### Net spin moment per atom, surface energy, work function and mean nearest-neighbour distance of films with (110) faces that contain iron

For 13 films with (110) faces that contain iron we have calculated the net spin moment per atom, surface energy, work function and mean nearest-neighbour distance with PBEsol, using the unnamed plane-wave code, and the results are collected in the following table.

```
crystal        crystal structure    film  net moment per atom (μB)  surface energy (J/m²)  work function (eV)  mean nearest-neighbour distance (Å)
Mn2Fe2Co(110)               C2/m  11.1 Å                     1.761                   3.17               4.440                                2.359
V2MnFe(110)               P4/mmm   6.0 Å                     0.176                   3.10               4.826                                2.395
FeCoB(110)                  Fmmm   3.5 Å                     1.094                   2.98               4.511                                1.958
Fe5CoNi4(110)               P2/m   8.5 Å                     1.754                   2.89               4.601                                2.408
Fe2CoNi2(110)             I4/mmm   7.0 Å                     1.650                   2.76               4.768                                2.425
FeCo2Ni3(110)               P4mm   3.5 Å                     1.454                   2.72               4.842                                2.346
FeCo(110)              CsCl type   9.9 Å                     2.216                   2.67               4.976                                2.387
Fe5Ni4Pt(110)             P4/mmm   3.6 Å                     1.795                   2.59               4.822                                2.402
AlFe(110)              CsCl type  10.3 Å                     0.608                   2.26               4.650                                2.445
FeCo2Pt(110)                Pmmm   8.4 Å                     1.645                   2.17               5.210                                2.456
Al5Fe3(110)               P4/mmm  10.4 Å                     0.282                   2.07               4.609                                2.441
MnFePdSi(110)              F-43m   8.2 Å                     1.148                   1.91               4.762                                2.427
Fe3Sn(110)                 Fm-3m   4.2 Å                     1.772                   1.63               4.651                                2.455
```

The table suggests that the surface energy generally runs against the mean nearest-neighbour distance: crystals whose mean nearest-neighbour distance is larger mostly have a surface energy that is lower. The tendency does not hold for V2MnFe(110) and FeCo2Ni3(110). With a larger mean nearest-neighbour distance (2.395 Å against 2.346 Å), V2MnFe(110) still has a higher surface energy (3.10 J/m² against 2.72 J/m²). The mean nearest-neighbour distance is largest for FeCo2Pt(110), where it reaches 2.456 Å, and smallest for FeCoB(110), where it comes to 1.958 Å.